This table covers 10 films that contain antimony. Their mean nearest-neighbour distance, surface energy and electron affinity were obtained from calculations with PBEsol in VASP.

| crystal | crystal structure | film | mean nearest-neighbour distance (Å) | surface energy (J/m²) | electron affinity (eV) |
|---|---|---|---|---|---|
| Ge2BiSbTe5(010) | Cm | 6.1 Å | 2.7600 | 0.174 | 3.8 |
| InSb(110) | zinc blende | 6.9 Å | 2.8244 | 0.467 | 4.5 |
| AlIn2Sb3(010) | Imm2 | 6.8 Å | 2.7449 | 0.493 | 4.6 |
| AlGa2Sb3(010) | Imm2 | 19.5 Å | 2.6436 | 0.547 | 4.1 |
| Al2GaInSb4(010) | Cm | 11.0 Å | 2.6695 | 0.549 | 4.2 |
| Al3SbAs2(11-20) | P3m1 | 4.1 Å | 2.4438 | 0.579 | 3.8 |
| Al2Ga3Sb5(100) | Imm2 | 8.7 Å | 2.6469 | 0.588 | 4.1 |
| Al2GaSb3(010) | Cm | 13.0 Å | 2.6494 | 0.592 | 4.2 |
| LaSbTe(100) | P4/nmm | 4.4 Å | 3.0353 | 0.637 | 4.8 |
| CaZrNi2Sb2(11-20) | R3m | 6.5 Å | 2.5627 | 1.412 | 3.9 |

Ge2BiSbTe5(010) and AlIn2Sb3(010) have nearly the same mean nearest-neighbour distance (2.7600 Å and 2.7449 Å) but clearly different values of the electron affinity, at 3.8 eV and 4.6 eV. The mean nearest-neighbour distance and the electron affinity tend to rise together in this table. Ge2BiSbTe5(010) has a larger mean nearest-neighbour distance than AlGa2Sb3(010) (2.7600 Å against 2.6436 Å), yet its electron affinity is smaller, at 3.8 eV against 4.1 eV. The mean electron affinity is 4.4 eV for the 3 crystals that contain indium and 4.1 eV for all other crystals in the table.